## Calculated volume per atom, effective hole mass, formation energy and minimum direct gap of crystals of three elements

In this table you will find 20 crystals of three elements. I computed their volume per atom, effective hole mass, formation energy and minimum direct gap with vdW-DF-C09, running SIESTA 5.4.2.

```
crystal                    volume per atom (Å³)  hole mass (mₑ)  formation energy (eV/atom)  minimum direct gap (eV)
Si2CO6 (C2)                               9.931             3.1                       -2.20                      6.3
LuGaO3 (cubic perovskite)                10.890             0.8                       -2.66                      3.7
TiSi4C5 (I-4m2)                          11.067             0.6                       -0.17                      1.0
YGaO3 (cubic perovskite)                 11.068             0.8                       -2.82                      3.4
In2MoO6 (P-31m)                          11.973             1.0                       -1.79                      2.0
Sr2SiO4 (I4/mmm)                         12.003             1.1                       -3.17                      4.7
TaSbO5 (Pm)                              14.082             1.9                       -2.01                      1.4
MgSn7O8 (R3m)                            18.130             1.9                       -1.50                      1.1
LaScO3 (P-6m2)                           18.460             1.5                       -3.40                      1.7
Ca2SO (P4/mmm)                           18.520             0.7                       -2.64                      2.2
HfPtS4 (P2/m)                            19.637             0.5                       -1.14                      0.8
PSeS (C2/m)                              21.043             0.3                       -0.10                      0.6
InSb3S6 (R3m)                            23.348             0.4                       -0.52                      0.3
Mg4CdS5 (I-4m2)                          23.409             0.7                       -1.46                      2.7
Sn3Se2S4 (C2/m)                          24.067             0.6                       -0.52                      0.8
Al4SbAs3 (Amm2)                          24.809             0.2                       -0.38                      0.8
AlPSe4 (I-4)                             25.369             0.7                       -0.36                      1.5
Mg3TeSe2 (I-4m2)                         28.992             0.8                       -1.12                      2.2
Cs2BrF (P4/mbm)                          32.340             1.0                       -2.58                      4.4
Cs2HgSe (Heusler)                        36.016             0.9                       -0.96                      2.0
```

The effective hole mass ranges from 0.2 mₑ for Al4SbAs3 up to 3.1 mₑ for Si2CO6. As a rough rule, the higher the formation energy, the smaller the effective hole mass, with some exceptions.

Compare MgSn7O8 and YGaO3. The formation energy is -1.50 eV/atom for MgSn7O8 and -2.82 eV/atom for YGaO3, the effective hole mass 1.9 mₑ and 0.8 mₑ. Here the crystal with the higher formation energy has the larger effective hole mass, contrary to the trend. Likewise, Cs2HgSe has a higher formation energy than Ca2SO, at -0.96 eV/atom compared with -2.64 eV/atom, while its effective hole mass, 0.9 mₑ, is larger than that of Ca2SO, which is 0.7 mₑ. The mean effective hole mass is 1.4 mₑ for the 9 crystals that contain oxygen and 0.6 mₑ for all others.